## Table of ionisation energy, mean nearest-neighbour distance, band gap and electron affinity for films that contain fluorine

Below are ionisation energy, mean nearest-neighbour distance, band gap and electron affinity for 8 films that contain fluorine. They come from calculations with r2SCAN+rVV10, carried out in the unnamed plane-wave code.

| crystal | crystal structure | film | ionisation energy (eV) | mean nearest-neighbour distance (Å) | band gap (eV) | electron affinity (eV) |
|---|---|---|---|---|---|---|
| Cs2PtBr4F2(110) | – | 8 Å, F at the surface | 6.07 | 2.472 | 1.94 | 4.13 |
| BaNiF6(11-20) | R-3m | 7.3 Å | 9.06 | 1.891 | 2.17 | 6.89 |
| SrGeF6(110) | Fm-3m | 8.9 Å | 8.10 | 1.865 | 5.52 | 2.58 |
| Cs3AlF6(110) | Fm-3m | 9.8 Å | 7.01 | 2.153 | 5.71 | 1.30 |
| CaClF(11-20) | P6_3/mmc | 3.9 Å | 8.38 | 2.371 | 6.18 | 2.21 |
| NaMgF3(001) | Pnma | 8.0 Å | 8.41 | 2.002 | 6.70 | 1.71 |
| CaF2(110) | fluorite | 3.8 Å | 7.67 | 2.217 | 6.82 | 0.85 |
| Cs2SiF6(110) | Fm-3m | 6.3 Å | 8.17 | 1.988 | 7.41 | 0.76 |

- The electron affinity is largest for BaNiF6(11-20), with 6.89 eV, and smallest for Cs2SiF6(110), with 0.76 eV.
- In most pairs of crystals, the one with the larger electron affinity has the smaller band gap.
- Compare BaNiF6(11-20) and Cs2PtBr4F2(110): electron affinity 6.89 eV and 4.13 eV, band gap 2.17 eV and 1.94 eV. Here the crystal with the larger electron affinity has the larger band gap, against the trend.